### Distance to the site's neighbours and change in volume per atom computed for aluminium-doped crystals that contain tin

For 10 aluminium-doped crystals that contain tin we calculated the distance to the site's neighbours and change in volume per atom with PBEsol, using VASP 6.6.1, and the results are collected in the table below.

```
crystal    crystal structure                      defect  mean distance to neighbours (Å)  change in volume (%)
SnPbSeS                  R3m  Al-doped, cell of 28 atoms                             2.57                  −2.0
ZnSnO3                   R32  Al-doped, cell of 40 atoms                             1.98                  −0.2
Si3Ge4Sn               P-43m  Al-doped, cell of 32 atoms                             2.44                  −1.2
SiGe2SnO8               C2/m  Al-doped, cell of 48 atoms                             1.91                  −1.7
Ge3Sn                   P3m1  Al-doped, cell of 36 atoms                             2.57                   0.1
SnGeSiC               P6_3mc  Al-doped, cell of 32 atoms                             2.43                   0.3
Si3Sn5                 P-43m  Al-doped, cell of 32 atoms                             2.66                   0.5
AuSn               NiAs type  Al-doped, cell of 32 atoms                             2.70                  −1.5
Cd6SnSb               P4/mmm  Al-doped, cell of 32 atoms                             3.03                  −1.2
Co3Sn2S2                R-3m  Al-doped, cell of 28 atoms                             2.61                  −1.6
```

Al-doped Si3Sn5 stands out with the largest change in volume per atom, 0.5 %, whereas the smallest value, −2.0 %, is found for Al-doped SnPbSeS. We see no clear connection between the distance to the site's neighbours and the change in volume per atom among these crystals.